**Table of maximum atomic spin moment and maximum gap near the Fermi level for point defects in crystals that contain sulfur**

The table lists the calculated maximum atomic spin moment and maximum gap near the Fermi level of 16 point defects in crystals that contain sulfur, obtained with PBE in CP2K. Structures had previously been relaxed with PBEsol.

```
crystal	crystal structure	defect	max. spin moment of an atom (μB)	max. gap near the Fermi level (eV)
ZnS	wurtzite	Zn vacancy, cell of 35 atoms	0.0	2.296
MgCdSeS	P3m1	Cd vacancy, cell of 35 atoms	0.5	1.755
Al2SeS	–	Al vacancy (next to 1 Al and 3 Se), sheet, cell of 35 atoms	0.1	1.642
ZrPbS2F2	–	Zr-on-Pb antisite, sheet, cell of 24 atoms	1.5	1.545
ZrS2	–	S vacancy, sheet, cell of 35 atoms	0.0	1.286
BaPbS2	R-3m	Sb-doped, cell of 28 atoms	0.5	1.271
LiGaS2	P3m1	Li-on-Ga antisite, cell of 36 atoms	0.0	0.997
Na3AuS2	R-3c	H interstitial, cell of 25 atoms	0.4	0.996
Rb3InS3	C2/m	Pb-doped, cell of 28 atoms	0.2	0.969
ZnCdSeS	Pmm2	Mn-doped, +0.75% biaxial strain in the (100) plane, cell of 32 atoms	4.6	0.819
Cs6ZnSnS6	Cm	Cl-doped, cell of 28 atoms	0.4	0.808
Zn2TeS	R3m	In-doped, cell of 28 atoms	0.4	0.784
Ag3AsS3	R3c	Si-doped, cell of 28 atoms	0.3	0.676
Ge2Se3S	C2	V-doped, cell of 36 atoms	1.1	0.670
Cs2S3	Cmc2_1	16.7% As	0.7	0.499
Zn5Te3S2	R3m	Zn vacancy (site 2 of 5), cell of 29 atoms	0.0	0.216
```

The maximum gap near the Fermi level of Mn-doped ZnCdSeS (0.819 eV) is close to that of Cl-doped Cs6ZnSnS6 (0.808 eV), while the maximum atomic spin moment is 4.6 μB and 0.4 μB respectively. The table shows no clear relation between maximum gap near the Fermi level and maximum atomic spin moment.